# Calculated density of states near the Fermi level, change in volume per atom and distance to the site's neighbours of point defects in crystals that contain nickel

This table contains density of states near the Fermi level, change in volume per atom and distance to the site's neighbours of 8 point defects in crystals that contain nickel. The values come from PBEsol calculations run in the unnamed code.

```
crystal  crystal structure                      defect  DOS within 0.4 eV of the Fermi level (states/eV per atom)  change in volume (%)  mean distance to neighbours (Å)
In3Ni2               P-3m1  Cu-doped, cell of 30 atoms                                                      0.332                 0.564                           2.7639
NiSi2             fluorite  Pb-doped, cell of 48 atoms                                                      0.375                 4.967                           2.7021
AlNi             CsCl type  Cd-doped, cell of 32 atoms                                                      0.405                 2.972                           2.6298
FeNi3           Cu3Au type  Bi-doped, cell of 32 atoms                                                      0.956                 4.045                           2.6156
NiPdGe2             P2_1/m                    6.25% Ga                                                      0.314                -0.160                           2.5871
Ni3Si           Cu3Au type  Pt-doped, cell of 32 atoms                                                      0.618                 1.821                           2.5207
ZnBe6Ni               R-3m  Al-doped, cell of 32 atoms                                                      0.185                 3.149                           2.5119
Ni                     fcc  Be-doped, cell of 27 atoms                                                      1.465                -0.959                           2.4135
```

Within this set, distance to the site's neighbours does not follow density of states near the Fermi level in any clear way. The highest density of states near the Fermi level in the table belongs to Be-doped Ni (1.465 states/eV per atom), the lowest to Al-doped ZnBe6Ni (0.185 states/eV per atom).